Calculated values of mean nearest-neighbour distance and band gap are given below for 9 crystals that contain tellurium. All were obtained with PBE+D3 using CP2K.

```
crystal               mean nearest-neighbour distance (Å)  band gap (eV)
InSb3Te6 (Cm)                                        3.03            0.0
Cd7HgTe2Se6 (Amm2)                                   2.68            0.2
Zn3CdHg2Te6 (Cm)                                     2.71            0.2
Cd3Te2Se (Imm2)                                      2.72            0.5
ZnCdTe2 (P-4m2)                                      2.71            0.9
Zn2TeSe (P-4m2)                                      2.53            1.0
Zn3CdTe4 (P-43m)                                     2.69            1.1
ZnTe (wurtzite)                                      2.65            1.2
Ba3Zn3P2TeO14 (P321)                                 1.87            2.4
```

The mean nearest-neighbour distance ranges from 1.87 Å for Ba3Zn3P2TeO14 to 3.03 Å for InSb3Te6. The mean nearest-neighbour distance is mostly smaller where the band gap is larger. Against this trend, the mean nearest-neighbour distance of ZnCdTe2 (2.71 Å) is larger than that of Cd7HgTe2Se6 (2.68 Å), even though the band gap of ZnCdTe2 (0.9 eV) is larger than that of Cd7HgTe2Se6 (0.2 eV). With PBE+D3, band gaps are usually obtained smaller than those measured.